Calculated maximum shift of a host atom and defect formation energy of point defects in crystals that contain mercury

Data: maximum shift of a host atom and defect formation energy of 13 point defects in crystals that contain mercury, each value calculated in the unnamed plane-wave code with PBEsol.

| crystal | crystal structure | defect | max. shift of a host atom (Å) | defect formation energy (eV) |
|---|---|---|---|---|
| MgZnHgTe3 | P3m1 | Hg-on-Zn antisite, cell of 24 atoms | 0.14 | 0.41 |
| Ag2HgSiTe2Se2 | C2 | Se-on-Si antisite, cell of 32 atoms | 0.46 | 1.81 |
| Cd2Hg2TeSe3 | Pm | Te vacancy, cell of 31 atoms | 0.88 | 1.25 |
| Hg4TeS3 | P-43m | S vacancy, cell of 31 atoms | 0.79 | 0.99 |
| KHg2 | Imma | Hg interstitial, cell of 25 atoms | 0.46 | 0.98 |
| AgHgAsS3 | Cc | Hg vacancy, cell of 35 atoms | 0.59 | 1.93 |
| Zn3Hg2Se5 | R3m | Zn-on-Hg antisite (site 2 of 2), cell of 30 atoms | 0.22 | −1.02 |
| ZnHg2Te3 | Cm | Zn vacancy (site 1 of 2), cell of 23 atoms | 0.24 | 1.74 |
| Cs2HgGeCl6 | Amm2 | Cs interstitial, cell of 31 atoms | 1.05 | −0.94 |
| Zn2Hg3Te4Se | R3m | Se-on-Hg antisite (site 2 of 3), cell of 30 atoms | 0.62 | 1.46 |
| Cd3Hg3Te3Se2S | Cm | Te-on-Hg antisite (site 2 of 2), cell of 36 atoms | 0.31 | 1.68 |
| HgCdTe2 | Cm | Cd vacancy (site 1 of 3), cell of 35 atoms | 0.34 | 2.09 |
| HgP4 | P2_1/c | Hg vacancy, cell of 39 atoms | 0.58 | 1.35 |

Sorting by the maximum shift of a host atom does not give any clear pattern in the defect formation energy. Highest value of maximum shift of a host atom: the Cs interstitial in Cs2HgGeCl6, 1.05 Å. Lowest value: the Hg-on-Zn antisite in MgZnHgTe3, 0.14 Å. Mean maximum shift of a host atom: 0.30 Å for the 4 crystals that contain zinc, 0.61 Å for the rest.